Values of bulk modulus, elastic constant C44 and minimum direct gap were computed with PBE in VASP 6.6.1 for 7 crystals of space group Fm-3m. They are listed below. These results do not indicate whether every listed crystal can be made. Some of the crystals exist only on paper.

```
crystal    bulk modulus (GPa)  C44 (GPa)  minimum direct gap (eV)
BaCaTi2O6               168.3     110.38                      1.8
Sr2MgMoO6               129.7      83.42                      2.1
KLaHf2O6                169.3      76.34                      2.7
Sr2MgWO6                131.3      85.62                      2.9
K2HfCl6                  11.5       6.80                      4.1
Cs2GaTlF6                34.0      10.17                      5.2
Cs2KGaF6                 33.2      14.29                      6.0
```

The highest elastic constant C44 in the table is that of BaCaTi2O6, 110.38 GPa, and the lowest is that of K2HfCl6, 6.80 GPa. For most crystals in the table, a higher bulk modulus corresponds to a higher elastic constant C44. KLaHf2O6 has a higher bulk modulus than Sr2MgWO6 (169.3 GPa against 131.3 GPa), but its elastic constant C44 is lower (76.34 GPa against 85.62 GPa). For the 4 crystals that contain oxygen, the mean elastic constant C44 is 88.94 GPa. The rest have a mean of 10.42 GPa.